# Crystals that contain germanium: effective electron mass, band gap and effective hole mass

Table entries give the effective electron mass, band gap and effective hole mass for 6 crystals that contain germanium. These values come from PBEsol+D3(BJ) calculations carried out in GPAW 26.7.0. Each crystal structure had first been relaxed using PBEsol. Mean atomic masses are taken from the formula of each crystal.

```
crystal	structure	electron mass (mₑ)	mean atomic mass (u)	band gap (eV)	hole mass (mₑ)
Ge2N2O	Imm2	0.333	38	2.71	1.3
SiGeSn2Se4S4	C2	0.277	65	1.56	0.7
Ge3SnSe8	C2	0.241	81	1.26	0.4
SiGeSn2O8	Cmm2	0.231	39	1.44	1.5
In2Ge2O7	Fd-3m	0.186	44	1.32	1.8
GeSn3Se8	C2	0.175	88	1.11	0.4
```

Among the 3 entries that contain selenium, the mean effective hole mass is 0.5 mₑ. Among the other entries, it is 1.5 mₑ. Where the effective hole mass is larger, the mean atomic mass is mostly lower. In2Ge2O7 and Ge2N2O run against this tendency. In2Ge2O7 has the larger effective hole mass (1.8 mₑ against 1.3 mₑ), yet its mean atomic mass is higher (44 u against 38 u).